# Calculated change in volume per atom, substitution energy, distance to the site's neighbours and density of states near the Fermi level of oxygen-doped crystals

The change in volume per atom, substitution energy, distance to the site's neighbours and density of states near the Fermi level in this table belong to 10 oxygen-doped crystals and result from calculations with PBEsol in VASP 6.6.1.

| crystal | crystal structure | defect | change in volume (%) | substitution energy (eV) | mean distance to neighbours (Å) | DOS within 0.4 eV of the Fermi level (states/eV per atom) |
|---|---|---|---|---|---|---|
| Ti3Zn3N | Fd-3m | O-doped, cell of 28 atoms | 0.08 | -1.6 | 2.13 | 0.703 |
| TaNbN | P4/nmm | O-doped, cell of 24 atoms | 0.26 | -1.1 | 2.28 | 0.568 |
| TiN | NiAs type | O-doped, cell of 36 atoms | 0.08 | -1.9 | 2.15 | 0.382 |
| Re2N | P6_3/mmc | O-doped, cell of 24 atoms | 0.88 | -0.3 | 2.25 | 0.380 |
| HfMoN2 | P-6m2 | O-doped, cell of 36 atoms | 0.21 | -0.7 | 2.25 | 0.316 |
| ZrN | rock salt | O-doped, cell of 32 atoms | 0.11 | -1.4 | 2.36 | 0.314 |
| HfTa4NbC6 | P2/m | O-doped, cell of 24 atoms | 0.29 | -2.3 | 2.34 | 0.290 |
| SrHfB2C2 | P-3m1 | O-doped, cell of 24 atoms | 4.62 | -0.4 | 1.99 | 0.220 |
| Hf4BC3 | Pm-3m | O-doped, cell of 32 atoms | -1.00 | -5.6 | 2.31 | 0.196 |
| ZnSiP2 | R3m | O-doped, cell of 28 atoms | -3.34 | -2.8 | 2.05 | 0.141 |

- Sort the table by substitution energy, and the change in volume per atom mostly increases along with it.
- The tendency breaks for O-doped ZrN and O-doped HfTa4NbC6. With -1.4 eV against -2.3 eV, the substitution energy of O-doped ZrN is higher, yet its change in volume per atom (0.11 %) is smaller than that of O-doped HfTa4NbC6 (0.29 %).
- Of all entries, O-doped SrHfB2C2 shows the largest change in volume per atom (4.62 %) and O-doped ZnSiP2 the smallest (-3.34 %).

Each defect carries no charge. Atoms that enter or leave the crystal come from or go to the pure elements.